Point defects in crystals that contain selenium: change in volume per atom, maximum gap near the Fermi level and distance to the site's neighbours

For 11 point defects in crystals that contain selenium we have calculated the change in volume per atom, maximum gap near the Fermi level and distance to the site's neighbours with rev-vdW-DF2, and the runs were done in Quantum ESPRESSO 7.5. The results are tabulated below.

\begin{tabular}{lrrrrr}
\hline
crystal & crystal structure & defect & change in volume (\%) & max. gap near the Fermi level (eV) & mean distance to neighbours (Å) \\
\hline
WSeO & P-6m2 & 12.5\% Nb & -0.268 & 0.2 & 2.162 \\
Mo2SeS3 & P3m1 & Cl-doped, cell of 24 atoms & -1.230 & 0.5 & 2.500 \\
WMoSe2S2 & P3m1 & Ta-doped, cell of 24 atoms & 0.468 & 0.5 & 2.506 \\
Mo2Te3Se & P3m1 & 8.33\% As & -2.527 & 0.4 & 2.527 \\
Ge2SeS & Pmn2\_1 & 12.5\% Li & -4.763 & 0.3 & 2.683 \\
W4Te7Se & Pm & Mo-doped, cell of 24 atoms & -0.035 & 0.7 & 2.689 \\
Se5S & P1 & 10\% Sb & 0.795 & 0.3 & 2.704 \\
WMoTeSe3 & P3m1 & Sb-doped, cell of 24 atoms & 4.044 & 0.2 & 2.709 \\
WTeSe & P-6m2 & 12.5\% Ta & 1.080 & 0.3 & 2.781 \\
GeSb2Te2Se2 & R3m & Cl-doped, cell of 28 atoms & 0.563 & 0.3 & 3.090 \\
PbSe & rock salt & 6.25\% I & 1.905 & 0.4 & 3.279 \\
\hline
\end{tabular}

There is a general tendency in the table for a larger change in volume per atom to go with a larger distance to the site's neighbours, although it does not hold for every pair. It does not hold for WSeO with 12.5% Nb against Ge2SeS with 12.5% Li: change in volume per atom -0.268 % against -4.763 %, but distance to the site's neighbours 2.162 Å against 2.683 Å, so the distance to the site's neighbours of WSeO with 12.5% Nb is smaller.

Sb-doped WMoTeSe3 and Cl-doped GeSb2Te2Se2 also break the pattern. Although Sb-doped WMoTeSe3 has a larger change in volume per atom than Cl-doped GeSb2Te2Se2 (4.044 % and 0.563 % respectively), its distance to the site's neighbours is smaller: 2.709 Å, compared with 3.090 Å. Change in volume per atom runs from -4.763 % for Ge2SeS with 12.5% Li up to 4.044 % for Sb-doped WMoTeSe3.